The table below gives band gap and formation energy for 12 crystals that contain chlorine, calculated with SCAN using VASP. The mean atomic mass is included for reference. It follows from the formula and involves no calculation of the crystal.

```
crystal           mean atomic mass (u)  band gap (eV)  formation energy (eV/atom)
CaHCl (P6_3/mmc)                    26          4.189                     -1.6815
ScV2N2Cl (P-6m2)                    35          0.000                     -1.2189
Rb2TiCl6 (Fm-3m)                    48          2.446                     -2.1180
Rb2ZrCl6 (Fm-3m)                    53          4.018                     -2.2829
Rb2SnCl6 (Fm-3m)                    56          3.011                     -1.7437
LaCl3 (Fm-3m)                       61          3.029                     -2.4562
Rb2PbCl6 (Fm-3m)                    66          1.350                     -1.5400
AgCl (rock salt)                    72          1.338                     -0.5914
AlAuAsCl (R3m)                      84          1.198                     -0.5160
TlCl (CsCl type)                   120          2.425                     -1.1181
TlCl (rock salt)                   120          2.617                     -1.1130
TlCl (Cmcm)                        120          2.785                     -1.1225
```

As a rule, the band gap is smaller where the formation energy is higher. This is a tendency, not a strict law. TlCl (rock salt) and ScV2N2Cl go against this tendency. TlCl (rock salt) has the higher formation energy of the two (-1.1130 eV/atom against -1.2189 eV/atom), yet its band gap (2.617 eV) is larger than that of ScV2N2Cl (0.000 eV). The band gap ranges from 0.000 eV for ScV2N2Cl to 4.189 eV for CaHCl.